In this table, 8 point defects in crystals that contain phosphorus appear with their distance to the site's neighbours and maximum gap near the Fermi level. None of the numbers were measured. All were calculated with r2SCAN in VASP 6.6.1.

\begin{tabular}{lrrrr}
\hline
crystal & crystal structure & defect & mean distance to neighbours (Å) & max. gap near the Fermi level (eV) \\
\hline
LaYP2O8 & I-4m2 & 16.7\% Ge & 1.74 & 5.69 \\
AlGa4P5 & Imm2 & 10\% C & 2.02 & 1.78 \\
NbPO5 & P4/nmm & Sn-doped, cell of 28 atoms & 2.03 & 3.48 \\
CdSiP2 & I-42d & 25\% Ga & 2.43 & 0.93 \\
Al5As3P2 & I-4m2 & Ge-doped, cell of 30 atoms & 2.51 & 1.61 \\
In5SbP4 & I-4m2 & 12.5\% S & 2.65 & 0.20 \\
Al2In4Sb3P3 & Cm & 16.7\% Ge & 2.68 & 0.43 \\
In7As4P3 & R3 & Se-doped, cell of 28 atoms & 2.75 & 0.32 \\
\hline
\end{tabular}

As a tendency, maximum gap near the Fermi level drops as distance to the site's neighbours grows. Entries with a larger distance to the site's neighbours generally show a smaller maximum gap near the Fermi level. Against this tendency, Sn-doped NbPO5 has a larger distance to the site's neighbours than AlGa4P5 with 10% C (2.03 Å against 2.02 Å) but a larger maximum gap near the Fermi level (3.48 eV against 1.78 eV). Averaged over the 3 crystals that contain indium, the distance to the site's neighbours is 2.69 Å, against 2.15 Å for the rest.